**A table of formation energy, lattice parameter c, mean nearest-neighbour distance and minimum direct gap for crystals of space group I-42d that contain tellurium**

Each of the 15 crystals of space group I-42d that contain tellurium in this table has its formation energy, lattice parameter c, mean nearest-neighbour distance and minimum direct gap from an r2SCAN calculation run in the unnamed code.

```
crystal  formation energy (eV/atom)   c (Å)  mean nearest-neighbour distance (Å)  minimum direct gap (eV)
In2GeTe                      −0.248  12.816                               2.6992                    0.171
InCuTe2                      −0.366  12.487                               2.6455                    0.429
HgZnTe2                      −0.378  12.595                               2.6986                    0.547
Sc2SnTe                      −0.533  13.545                               2.8318                    0.599
Lu2GeTe                      −0.725  13.218                               2.7780                    0.665
Sc2GeTe                      −0.691  12.736                               2.6845                    0.717
GaCuTe2                      −0.346  12.019                               2.5895                    0.724
GaAgTe2                      −0.341  12.131                               2.6789                    0.740
MgHgTe2                      −0.616  13.096                               2.8090                    1.236
ScCuTe2                      −0.760  12.493                               2.6578                    1.314
AlCuTe2                      −0.427  12.007                               2.5966                    1.652
MgCdTe2                      −0.812  13.041                               2.8078                    2.105
MgZnTe2                      −0.799  12.498                               2.6926                    2.417
LiAlTe2                      −0.859  11.828                               2.6650                    2.783
Mg2TeSe                      −1.252  12.368                               2.6402                    3.009
```

A larger mean nearest-neighbour distance generally goes with a larger lattice parameter c here, although individual crystals may not follow it. LiAlTe2 and Mg2TeSe do not fit the pattern. The mean nearest-neighbour distance of LiAlTe2, 2.6650 Å, is larger than that of Mg2TeSe, 2.6402 Å, but its lattice parameter c is smaller: 11.828 Å versus 12.368 Å. GaAgTe2 and InCuTe2 also go against the trend: GaAgTe2 has the larger mean nearest-neighbour distance, 2.6789 Å against 2.6455 Å, yet its lattice parameter c is smaller than that of InCuTe2, 12.131 Å against 12.487 Å.